### Table of electron affinity and surface energy for films that contain germanium

The table lists the electron affinity and surface energy of 9 films that contain germanium. All values were calculated with PBEsol in GPAW 26.7.0.

| crystal | crystal structure | film | electron affinity (eV) | surface energy (J/m²) |
|---|---|---|---|---|
| GeO2(100) | Pbcn | 8.7 Å | 6.65 | 1.7 |
| CdGeN2(11-20) | P3m1 | 4.9 Å | 5.12 | 1.0 |
| Si3Ge3SnC(010) | Cm | 7.7 Å | 4.73 | 1.1 |
| MgGeAs2(110) | I-42d | 6.3 Å | 4.72 | 0.7 |
| Si2Ge3C(11-20) | P3m1 | 9.3 Å | 4.54 | 0.9 |
| Ge5C(11-20) | P3m1 | 3.8 Å | 4.32 | 0.6 |
| Ge2Sn3C(11-20) | P3m1 | 8.1 Å | 4.28 | 0.6 |
| GePb3C2(11-20) | P3m1 | 7.8 Å | 4.19 | 0.6 |
| GePbSeS(100) | Pmn2_1 | 8.1 Å | 3.81 | 0.3 |

The electron affinity is largest for GeO2(100), at 6.65 eV, and smallest for GePbSeS(100), at 3.81 eV. The surface energy mostly follows the electron affinity. A larger electron affinity usually comes with a higher surface energy. Not every crystal fits. CdGeN2(11-20) has the larger electron affinity (5.12 eV, against 4.73 eV for Si3Ge3SnC(010)) but the lower surface energy (1.0 J/m², against 1.1 J/m²).